## Point defects in crystals that contain aluminium, density of states near the Fermi level, change in volume per atom, substitution energy and distance to the site's neighbours

Data: density of states near the Fermi level, change in volume per atom, substitution energy and distance to the site's neighbours of 15 point defects in crystals that contain aluminium, each value calculated in the unnamed code with r2SCAN+SOC.

| crystal | crystal structure | defect | DOS within 0.4 eV of the Fermi level (states/eV per atom) | change in volume (%) | substitution energy (eV) | mean distance to neighbours (Å) |
|---|---|---|---|---|---|---|
| AlRu | CsCl type | Bi-doped, cell of 32 atoms | 0.7 | 2.36 | 3.16 | 2.6467 |
| Al | fcc | Bi-doped, cell of 36 atoms | 0.4 | 3.33 | 2.17 | 2.9857 |
| Al4PN3 | P3m1 | Ge-doped, cell of 32 atoms | 0.1 | -0.08 | 1.80 | 2.3638 |
| Al3Ni2 | P-3m1 | Hg-doped, cell of 30 atoms | 0.3 | 1.48 | 1.59 | 2.7353 |
| Ba3Al3Ga2 | P6_3/mmc | Li-doped, cell of 32 atoms | 0.4 | 1.05 | 1.41 | 2.6890 |
| AlPt | P2_13 | Cu-doped, cell of 32 atoms | 0.1 | -0.38 | 1.33 | 2.6257 |
| Al3Cu2 | P-3m1 | Ge-doped, cell of 30 atoms | 0.2 | 0.83 | 1.19 | 2.5284 |
| Nb4Al3 | P6/mmm | Sn-doped, cell of 28 atoms | 0.8 | 1.20 | 1.12 | 2.8765 |
| TaAl3 | I4/mmm | W-doped, cell of 36 atoms | 0.2 | -0.63 | 0.90 | 2.8002 |
| NbAlRu2 | Heusler | Ga-doped, cell of 32 atoms | 0.1 | 0.02 | 0.64 | 2.6764 |
| AlPt3 | Cu3Au type | Au-doped, cell of 32 atoms | 0.5 | 0.47 | 0.58 | 2.7785 |
| AlPd | P2_13 | Ga-doped, cell of 32 atoms | 0.3 | 0.12 | 0.56 | 2.6173 |
| YAl2 | cubic Laves | Zr-doped, cell of 24 atoms | 0.4 | -1.76 | 0.21 | 3.2439 |
| TiTaAl2 | P4/mmm | Ga-doped, cell of 32 atoms | 0.6 | -0.19 | 0.02 | 2.8380 |
| ScAl2 | cubic Laves | Zr-doped, cell of 24 atoms | 0.5 | -0.39 | -0.23 | 3.1532 |

Highest value of substitution energy: Bi-doped AlRu, 3.16 eV. Lowest value: Zr-doped ScAl2, -0.23 eV. In most cases, a crystal whose substitution energy is higher also has a larger change in volume per atom. Ge-doped Al4PN3 and Sn-doped Nb4Al3 run against this tendency. Ge-doped Al4PN3 has the higher substitution energy, 1.80 eV against 1.12 eV, but its change in volume per atom, -0.08 %, is smaller than the 1.20 % of Sn-doped Nb4Al3. Likewise, Cu-doped AlPt has a higher substitution energy than Au-doped AlPt3 (1.33 eV vs. 0.58 eV) and nevertheless a smaller change in volume per atom (-0.38 % vs. 0.47 %). The defects considered carry no charge, and the reference for exchanged atoms is the pure elements.